**Calculated change in volume per atom, distance to the site's neighbours and maximum gap near the Fermi level for point defects in crystals that contain selenium**

The table below lists change in volume per atom, distance to the site's neighbours and maximum gap near the Fermi level for 9 point defects in crystals that contain selenium. These are calculated values, obtained with PBE+D3 using SIESTA 5.4.2.

\begin{tabular}{lrrrrr}
\hline
crystal & crystal structure & defect & change in volume (\%) & mean distance to neighbours (Å) & max. gap near the Fermi level (eV) \\
\hline
Ga2SeS & R3m & Te-doped, cell of 28 atoms & 2.991 & 2.6729 & 1.0 \\
SnSeS & P-3m1 & I-doped, cell of 24 atoms & 3.414 & 3.0724 & 0.7 \\
ZnCd2SeS2 & Imm2 & 10\% In & 1.493 & 2.5904 & 0.9 \\
Zn2SeS & R3m & 14.3\% P & 0.061 & 2.3163 & 1.7 \\
Cd5Te3Se2 & I-4m2 & 10\% Sb & 1.719 & 3.0634 & 0.2 \\
Cd4SeS3 & P-43m & Cl-doped, cell of 32 atoms & 2.108 & 2.7927 & 1.0 \\
Cd3Te2Se & I-4m2 & 11.1\% Cl & 0.712 & 2.7901 & 0.6 \\
Mg2Hg2SeS3 & P3m1 & 25\% Al & -1.533 & 2.4202 & 0.4 \\
Cd4Se3S & Cm & 16.7\% As & -0.367 & 2.6029 & 0.6 \\
\hline
\end{tabular}

If you compare distances to the site's neighbours and changes in volume per atom, the crystals with the larger distances to the site's neighbours mostly also have the larger changes in volume per atom. Cd5Te3Se2 with 10% Sb and Te-doped Ga2SeS are a case where the trend breaks. Although Cd5Te3Se2 with 10% Sb has the larger distance to the site's neighbours, at 3.0634 Å versus 2.6729 Å, its change in volume per atom is smaller, at 1.719 % versus 2.991 %. Looking at the distance to the site's neighbours, the range runs from 2.3163 Å for Zn2SeS with 14.3% P up to 3.0724 Å for I-doped SnSeS.